Crystals of space group Cmcm: calculated density, Drude plasma energy and product of resistivity and mean free path

The table below lists the density, Drude plasma energy and product of resistivity and mean free path of 11 crystals of space group Cmcm, all calculated with r2SCAN in the unnamed code.

| crystal | density (g/cm³) | Drude plasma energy (eV) | resistivity × mean free path (×10⁻¹⁶ Ω m²) |
|---|---|---|---|
| KSn | 3.2 | 2.5 | 39.796 |
| TiNi | 6.5 | 3.0 | 21.182 |
| YGe | 5.9 | 3.9 | 18.280 |
| CaGa | 3.5 | 4.1 | 17.380 |
| LaNi | 7.2 | 4.6 | 11.656 |
| NiCu2 | 9.3 | 5.1 | 10.645 |
| NbC | 7.0 | 5.3 | 11.621 |
| ScSi2 | 3.3 | 5.4 | 12.776 |
| AlAg2 | 8.2 | 7.5 | 10.320 |
| InAg2 | 9.7 | 7.9 | 10.316 |
| In | 7.2 | 10.3 | 7.363 |

The highest density in the table belongs to InAg2, at 9.7 g/cm³, and the lowest to KSn, at 3.2 g/cm³. The product of resistivity and mean free path and the density tend to run against each other. Where the product of resistivity and mean free path is larger, the density is mostly lower. The tendency does not always hold. For TiNi the product of resistivity and mean free path is 21.182 ×10⁻¹⁶ Ω m², for ScSi2 it is 12.776 ×10⁻¹⁶ Ω m². The density of TiNi is 6.5 g/cm³, which is higher than the 3.3 g/cm³ of ScSi2. We see the same kind of departure with NiCu2 and In. Here the product of resistivity and mean free path is larger for NiCu2 (10.645 ×10⁻¹⁶ Ω m²) than for In (7.363 ×10⁻¹⁶ Ω m²), and still the density of NiCu2 is higher, at 9.3 g/cm³ as opposed to 7.2 g/cm³ for In.